So what we're looking at is Poisson's ratio, elastic constant C12 and volume per atom for 11 crystals that contain zinc, all calculated with PET-OMat-S in UPET 0.3.1.

| crystal | Poisson's ratio | C12 (GPa) | volume per atom (Å³) |
|---|---|---|---|
| ZnPbTe2 (R-3m) | 0.3949 | 39.9 | 29.32 |
| Zn3Cd2CuO6 (P3m1) | 0.3840 | 88.2 | 13.72 |
| TiZnO3 (R-3) | 0.3748 | 152.3 | 10.70 |
| ZnNi2Cu (Heusler) | 0.3614 | 154.4 | 11.59 |
| Mn3ZnTe4 (P-43m) | 0.3495 | 35.0 | 31.65 |
| ZnSiSb2 (R3m) | 0.3267 | 42.6 | 28.70 |
| LaZnAuBi2 (P3m1) | 0.3191 | 32.0 | 30.71 |
| ZnS (wurtzite) | 0.2945 | 54.4 | 20.23 |
| Zn6TeSe4S (P3m1) | 0.2880 | 35.4 | 23.99 |
| ZnNiC2O6 (R-3) | 0.2862 | 92.0 | 9.57 |
| Zn3BeS4 (P-43m) | 0.2746 | 56.9 | 18.64 |

Among these crystals, Mn3ZnTe4 has the largest volume per atom, 31.65 Å³, while ZnNiC2O6 has the smallest, 9.57 Å³. If you sort by elastic constant C12, the volume per atom mostly goes down, so a higher elastic constant C12 tends to come with a smaller volume per atom. Against the trend, ZnNi2Cu has a higher elastic constant C12 than ZnNiC2O6, 154.4 GPa against 92.0 GPa, and a volume per atom that is larger, 11.59 Å³ against 9.57 Å³. Take the 3 crystals that contain oxygen. Their mean volume per atom is 11.33 Å³. For the remaining crystals it's 24.35 Å³.